The table lists the minimum direct gaps of 14 crystals that contain tin, as calculated with G0W0@PBE in ABINIT 10.8.3. Prior to the calculations, each crystal structure had been relaxed with PBE. The mean atomic mass follows from the chemical formula alone and is not a result of the calculations.

```
crystal           structure  minimum direct gap (eV)  mean atomic mass (u)
CsSnI2Cl               Pmmm                     2.74                108.17
CsSnBr3    cubic perovskite                     1.29                 98.27
ZnSn2SeS2              P3m1                     2.60                 74.32
SnC                wurtzite                     1.25                 65.36
HfSnO4                P-4m2                     3.05                 60.20
HfSnO4                 Cmmm                     3.69                 60.20
SnO2                  Fd-3m                     3.34                 50.24
ZrSnO4                P-4m2                     2.93                 45.66
ZrSnO4                 Cmmm                     3.42                 45.66
CaSnO3     cubic perovskite                     3.82                 41.36
SnSiO4                 Cmmm                     3.61                 35.13
SnSiO4                F-43m                     5.77                 35.13
SnCO4                   I-4                     5.26                 32.45
Li2SnN2               P-3m1                     2.85                 32.12
```

Crystals with a higher mean atomic mass tend to have a smaller minimum direct gap. The tendency does not hold for every pair. For HfSnO4 (Cmmm), the mean atomic mass is higher than for Li2SnN2 (60.20 u and 32.12 u), but the minimum direct gap is larger (3.69 eV and 2.85 eV). Of all crystals listed, SnSiO4 (F-43m) has the largest minimum direct gap (5.77 eV), while SnC has the smallest (1.25 eV).